We calculate the effective hole mass, basal-plane phonon-limited hole mobility at 300 K and effective electron mass of 10 crystals that contain gallium with PBEsol, using Quantum ESPRESSO, and collect the values in the table below. Mobilities combine HSE06 bands (VASP) with GGA electron–phonon couplings (Quantum ESPRESSO).

| crystal | structure | hole mass (mₑ) | basal-plane phonon-limited hole mobility at 300 K (cm²/(V s)) | electron mass (mₑ) |
|---|---|---|---|---|
| Ga3AsP2 | P3m1 | 0.163 | 598.85 | 0.09 |
| GaP | wurtzite | 0.257 | 267.80 | 0.18 |
| GaInP2 | P-4m2 | 0.160 | 254.78 | 0.08 |
| Ga2InN3 | I-4m2 | 0.215 | 104.22 | 0.09 |
| Y2ScGaN4 | R-3m | 0.553 | 74.33 | 0.30 |
| ScGaN2 | R3m | 0.835 | 42.57 | 0.22 |
| Al2GaInN4 | R3m | 0.535 | 34.55 | 0.18 |
| ScAlGaN3 | P3m1 | 0.682 | 34.49 | 0.46 |
| ScAl2GaN4 | R-3m | 0.703 | 34.06 | 0.46 |
| YGaN2 | P-4m2 | 1.375 | 28.87 | 0.22 |

The basal-plane phonon-limited hole mobility at 300 K ranges from 28.87 cm²/(V s) for YGaN2 to 598.85 cm²/(V s) for Ga3AsP2. On the whole, the basal-plane phonon-limited hole mobility at 300 K falls as the effective hole mass rises, with some exceptions. An exception is ScGaN2: its effective hole mass of 0.835 mₑ is larger than that of ScAlGaN3 (0.682 mₑ), while its basal-plane phonon-limited hole mobility at 300 K of 42.57 cm²/(V s) is higher than that of ScAlGaN3 (34.49 cm²/(V s)). For the crystals that contain phosphorus, 3 in number, the mean basal-plane phonon-limited hole mobility at 300 K is 373.81 cm²/(V s), while the remaining crystals average 50.44 cm²/(V s). Although Ga3AsP2 and GaInP2 share almost the same effective hole mass (0.163 mₑ and 0.160 mₑ), their basal-plane phonon-limited hole mobility at 300 K is clearly different, 598.85 cm²/(V s) and 254.78 cm²/(V s).